# Minimum direct gap and effective electron mass for a set of crystals of four elements

For 7 crystals of four elements, the table gives the minimum direct gap and effective electron mass as obtained from PBEsol calculations carried out with VASP.

| crystal | minimum direct gap (eV) | electron mass (mₑ) |
|---|---|---|
| NaHf2BiO6 (P4mm) | 2.8 | 1.0 |
| Al5InSb4As2 (Cm) | 0.5 | 0.1 |
| Al4SbAsP2 (P-42m) | 0.5 | 0.2 |
| Cs3TaNb2O9 (Cmmm) | 1.4 | 0.4 |
| HfPt2SnS8 (C2/m) | 0.8 | 0.4 |
| LuScSi2O7 (C2/c) | 4.5 | 2.6 |
| PbSbAsO6 (P-31c) | 2.4 | 0.4 |

The largest effective electron mass in the table belongs to LuScSi2O7 (2.6 mₑ), the smallest to Al5InSb4As2 (0.1 mₑ). There is a general tendency in the table for the effective electron mass to be larger when the minimum direct gap is larger. Among the entries, 3 crystals contain arsenic. Their effective electron mass averages 0.2 mₑ, while the others average 1.1 mₑ.